# Sheets that contain selenium: calculated energy above the bulk, band gap and layer spacing

Calculations with PBE+D3 in CP2K 2026.2 supply the energy above the bulk, band gap and layer spacing of the 10 sheets that contain selenium gathered in the following table.

| crystal | form | energy above the bulk (J/m²) | band gap (eV) | layer spacing (Å) |
|---|---|---|---|---|
| In2SeS | 3 layers | 0.298 | 0.87 | 8.281 |
| GaSe | 4 layers | 0.300 | 0.94 | 7.999 |
| In2TeSe | 2 layers | 0.301 | 0.68 | 8.660 |
| GaInSe2 | 2 layers | 0.302 | 0.92 | 8.321 |
| GaInTeSe | 2 layers | 0.312 | 0.23 | 8.474 |
| SnSeS | 4 layers | 0.329 | 0.68 | 6.100 |
| Sn2Se3S | 3 layers | 0.346 | 0.64 | 6.043 |
| BiSbTe2Se | 2 layers | 0.357 | 0.48 | 10.107 |
| Sb2Se3 | 2 layers | 0.363 | 0.31 | 9.541 |
| Bi3Se4 | 2 layers | 0.386 | 0.00 | 12.531 |

With 0.94 eV, GaSe has the largest band gap in the table, and Bi3Se4 has the smallest, at 0.00 eV. A higher energy above the bulk is, for the most part, accompanied by a smaller band gap. For Sn2Se3S, the energy above the bulk of 0.346 J/m² exceeds the 0.312 J/m² of GaInTeSe, yet its band gap is larger, 0.64 eV against 0.23 eV, contrary to the trend.